Using MACE 0.3.16 with MACE-MPA-0, we computed the mean nearest-neighbour distance and surface energy for a set of 10 films that contain titanium, listed in the table that follows.

```json
[
  {"crystal": "HfTiCrN3(110)", "crystal structure": "I4mm", "film": "4.3 Å", "mean nearest-neighbour distance (Å)": 2.0546, "surface energy (J/m²)": 1.3},
  {"crystal": "HfTi2C3(10-10)", "crystal structure": "P-3m1", "film": "8.2 Å", "mean nearest-neighbour distance (Å)": 2.0670, "surface energy (J/m²)": 3.7},
  {"crystal": "Ti5NbN6(100)", "crystal structure": "C2/m", "film": "19.1 Å", "mean nearest-neighbour distance (Å)": 2.0812, "surface energy (J/m²)": 1.2},
  {"crystal": "TiSnS4(110)", "crystal structure": "Imma", "film": "7.5 Å", "mean nearest-neighbour distance (Å)": 2.4145, "surface energy (J/m²)": 0.3},
  {"crystal": "TiPdSi2(100)", "crystal structure": "Pmn2_1", "film": "7.8 Å", "mean nearest-neighbour distance (Å)": 2.5092, "surface energy (J/m²)": 1.3},
  {"crystal": "TiVGe4(110)", "crystal structure": "F222", "film": "6.4 Å", "mean nearest-neighbour distance (Å)": 2.5503, "surface energy (J/m²)": 1.3},
  {"crystal": "HfTiSe4(010)", "crystal structure": "Pc", "film": "12.9 Å", "mean nearest-neighbour distance (Å)": 2.5766, "surface energy (J/m²)": 0.6},
  {"crystal": "TiTaSi3Ge(100)", "crystal structure": "C2", "film": "8.4 Å", "mean nearest-neighbour distance (Å)": 2.5771, "surface energy (J/m²)": 1.8},
  {"crystal": "TiAlRu2(110)", "crystal structure": "Heusler", "film": "17.0 Å", "mean nearest-neighbour distance (Å)": 2.6096, "surface energy (J/m²)": 2.5},
  {"crystal": "TiMnGa2(110)", "crystal structure": "Pmmm", "film": "8.8 Å", "mean nearest-neighbour distance (Å)": 2.6498, "surface energy (J/m²)": 1.3}
]
```

Among these crystals, TiMnGa2(110) has the largest mean nearest-neighbour distance, at 2.6498 Å, while HfTiCrN3(110) has the smallest mean nearest-neighbour distance, at 2.0546 Å. In this table, the mean nearest-neighbour distance and the surface energy show no clear relation to each other. The mean nearest-neighbour distance hardly separates HfTi2C3(10-10) from Ti5NbN6(100) (2.0670 Å against 2.0812 Å), while the surface energy does, at 3.7 J/m² and 1.2 J/m².